Here you will find calculated values of the density and volume per atom for 8 crystals that contain hafnium. The calculations were done with CHGNet 0.3.0 in the chgnet package. The mean atomic mass needs no calculation. It is given by the formula of each crystal.

```
crystal                    density (g/cm³)  volume per atom (Å³)  mean atomic mass (u)
Zr3HfS8 (P1)                          4.75                20.634                 59.05
HfVO4 (Cmmm)                          7.07                11.485                 48.90
HfTe2 (Fd-3m)                         7.21                33.316                144.56
Zr2HfCo6Si6 (C2/m)                    7.26                13.473                 58.87
SrHfO3 (cubic perovskite)             7.33                14.236                 62.82
ZrHf2SiO8 (P2)                        7.41                11.282                 50.36
HfNbO4 (I4_1/a)                       8.28                11.207                 55.90
HfWO4 (Cmmm)                          9.30                12.689                 71.05
```

As a general tendency, the mean atomic mass is higher where the volume per atom is larger. Not every pair follows the trend. Zr3HfS8, whose volume per atom is larger than that of HfWO4 (20.634 Å³ versus 12.689 Å³), has a mean atomic mass of 59.05 u, which is lower than the 71.05 u found for HfWO4.